Mean nearest-neighbour distance and longitudinal speed of sound of crystals that contain yttrium: calculated values

The values in the table are the mean nearest-neighbour distance and longitudinal speed of sound of 16 crystals that contain yttrium, each calculated with PET-OMAD-S in UPET 0.3.1.

| crystal | structure | mean nearest-neighbour distance (Å) | longitudinal speed of sound (km/s) |
|---|---|---|---|
| LaY3 | Cu3Au type | 3.56 | 3.1 |
| CsYTe2 | R-3m | 3.24 | 3.1 |
| YIn | CsCl type | 3.21 | 3.7 |
| Y3Mg2Sn | P-3m1 | 3.15 | 4.2 |
| Y3AgIr2 | P-3m1 | 2.95 | 4.0 |
| YSc3Sb4 | R-3m | 2.93 | 4.5 |
| Y3Mg3CuAg2 | Amm2 | 2.83 | 3.9 |
| YNiBi | half-Heusler | 2.77 | 4.2 |
| Y6ScGaN8 | C2/m | 2.34 | 7.1 |
| YSc2N3 | P2/m | 2.28 | 8.7 |
| YSc3InN5 | Imm2 | 2.25 | 7.9 |
| Ba2YNbO6 | Fm-3m | 2.21 | 6.3 |
| Y2Sc2GaN5 | C2/m | 2.19 | 7.4 |
| YAl2InN4 | C2/m | 2.12 | 7.6 |
| YHf2B6 | R-3m | 2.06 | 7.2 |
| YAlInN3 | Cm | 2.02 | 6.1 |

The mean longitudinal speed of sound was 7.5 km/s for the 6 crystals that contain nitrogen and 4.4 km/s for the remainder. Crystals with a higher longitudinal speed of sound mostly had a smaller mean nearest-neighbour distance. The tendency did not hold for YSc2N3 and YAlInN3. Although YSc2N3 had the higher longitudinal speed of sound, 8.7 km/s against 6.1 km/s, its mean nearest-neighbour distance was larger (2.28 Å against 2.02 Å).